For 11 crystals that contain lead, the mean nearest-neighbour distance, density and band gap were calculated at the rSCAN level in GPAW. The results are tabulated below.

```
crystal        structure  mean nearest-neighbour distance (Å)  density (g/cm³)  band gap (eV)
AgPb           CsCl type                                3.137            11.01           0.00
PbBi           CsCl type                                3.445            10.98           0.00
GePb         zinc blende                                2.746             7.29           0.00
GePb            wurtzite                                2.737             7.33           0.00
Cu2PbS2           I4/mmm                                2.544             7.39           0.32
MgSnPbS3            P3m1                                2.793             5.38           0.34
MgZn2Pb3Te6         P3m1                                2.847             5.73           0.47
SiPbC2              P3m1                                2.001             7.65           0.56
AlPbS2F           P4/mmm                                2.328             6.04           0.65
CdPbS2              P3m1                                2.610             5.35           1.41
ZrAl2PbO6          I-42m                                1.994             7.20           2.21
```

In most cases, the crystals with the larger band gap showed the smaller mean nearest-neighbour distance. MgZn2Pb3Te6 and GePb (wurtzite) went against this trend. MgZn2Pb3Te6 had the larger band gap of the two (0.47 eV against 0.00 eV), yet its mean nearest-neighbour distance was larger: 2.847 Å against 2.737 Å.